# Longitudinal speed of sound, Poisson's ratio and bulk modulus for a set of crystals that contain magnesium

Below you will find 20 crystals that contain magnesium, together with their longitudinal speed of sound, Poisson's ratio and bulk modulus. These numbers were calculated using UPET and PET-MAD-S 1.6+D3(BJ).

```json
[
  {"crystal": "MgSn2Br6", "structure": "P-31m", "longitudinal speed of sound (km/s)": 3.33, "Poisson's ratio": 0.34, "bulk modulus (GPa)": 32.8},
  {"crystal": "Mg4HgTe5", "structure": "Imm2", "longitudinal speed of sound (km/s)": 3.39, "Poisson's ratio": 0.35, "bulk modulus (GPa)": 37.3},
  {"crystal": "Mg5Te4S", "structure": "I-4m2", "longitudinal speed of sound (km/s)": 4.02, "Poisson's ratio": 0.34, "bulk modulus (GPa)": 39.5},
  {"crystal": "MgCdHgTe3", "structure": "C222", "longitudinal speed of sound (km/s)": 3.06, "Poisson's ratio": 0.37, "bulk modulus (GPa)": 39.8},
  {"crystal": "Mg2CdHg3Te6", "structure": "C2", "longitudinal speed of sound (km/s)": 2.96, "Poisson's ratio": 0.38, "bulk modulus (GPa)": 40.2},
  {"crystal": "Mg3Te2Se", "structure": "I-4m2", "longitudinal speed of sound (km/s)": 4.04, "Poisson's ratio": 0.34, "bulk modulus (GPa)": 40.3},
  {"crystal": "Mg2HgTe2Se", "structure": "Imm2", "longitudinal speed of sound (km/s)": 3.36, "Poisson's ratio": 0.36, "bulk modulus (GPa)": 40.9},
  {"crystal": "MgZnCd2Te4", "structure": "I-4", "longitudinal speed of sound (km/s)": 3.43, "Poisson's ratio": 0.34, "bulk modulus (GPa)": 41.6},
  {"crystal": "Mg3Te2S", "structure": "I-4m2", "longitudinal speed of sound (km/s)": 4.32, "Poisson's ratio": 0.33, "bulk modulus (GPa)": 42.6},
  {"crystal": "MgHgTeSe", "structure": "R3m", "longitudinal speed of sound (km/s)": 3.26, "Poisson's ratio": 0.35, "bulk modulus (GPa)": 43.4},
  {"crystal": "MgScSe2I", "structure": "I-4m2", "longitudinal speed of sound (km/s)": 4.02, "Poisson's ratio": 0.35, "bulk modulus (GPa)": 45.2},
  {"crystal": "Mg5PbSe3S3", "structure": "Cm", "longitudinal speed of sound (km/s)": 4.20, "Poisson's ratio": 0.39, "bulk modulus (GPa)": 47.8},
  {"crystal": "Mg3CdSeS3", "structure": "P3m1", "longitudinal speed of sound (km/s)": 5.12, "Poisson's ratio": 0.35, "bulk modulus (GPa)": 57.5},
  {"crystal": "Mg2Zn3SeS4", "structure": "R3m", "longitudinal speed of sound (km/s)": 5.34, "Poisson's ratio": 0.33, "bulk modulus (GPa)": 66.7},
  {"crystal": "MgZn4Se2S3", "structure": "R3m", "longitudinal speed of sound (km/s)": 5.00, "Poisson's ratio": 0.32, "bulk modulus (GPa)": 68.0},
  {"crystal": "MgS", "structure": "rock salt", "longitudinal speed of sound (km/s)": 7.77, "Poisson's ratio": 0.22, "bulk modulus (GPa)": 85.3},
  {"crystal": "Mg3WO6", "structure": "R-3", "longitudinal speed of sound (km/s)": 6.67, "Poisson's ratio": 0.29, "bulk modulus (GPa)": 145.7},
  {"crystal": "Mg2SiSnN4", "structure": "I-4", "longitudinal speed of sound (km/s)": 7.89, "Poisson's ratio": 0.26, "bulk modulus (GPa)": 153.9},
  {"crystal": "MgSnO3", "structure": "R-3", "longitudinal speed of sound (km/s)": 7.04, "Poisson's ratio": 0.27, "bulk modulus (GPa)": 162.8},
  {"crystal": "MgGeO3", "structure": "R-3", "longitudinal speed of sound (km/s)": 8.13, "Poisson's ratio": 0.26, "bulk modulus (GPa)": 186.0}
]
```

There is a tendency here: the higher the longitudinal speed of sound, the higher the bulk modulus. It does not hold for every pair. Compare Mg5Te4S with MgHgTeSe. Although Mg5Te4S has the higher longitudinal speed of sound of the two (4.02 km/s and 3.26 km/s), its bulk modulus of 39.5 GPa is lower than the 43.4 GPa of MgHgTeSe. The same thing happens with MgSn2Br6 and Mg2CdHg3Te6. Although MgSn2Br6 has a higher longitudinal speed of sound than Mg2CdHg3Te6 (3.33 km/s versus 2.96 km/s), its bulk modulus is lower (32.8 GPa versus 40.2 GPa). The mean bulk modulus is 164.8 GPa for the 3 crystals that contain oxygen, and 54.3 GPa for those that do not. The longitudinal speed of sound of MgS is 7.77 km/s, very close to the 7.89 km/s of Mg2SiSnN4. Their bulk modulus, on the other hand, is quite different, at 85.3 GPa and 153.9 GPa.

Whether every one of these crystals can be made is not something these calculations reveal, and some exist only on paper.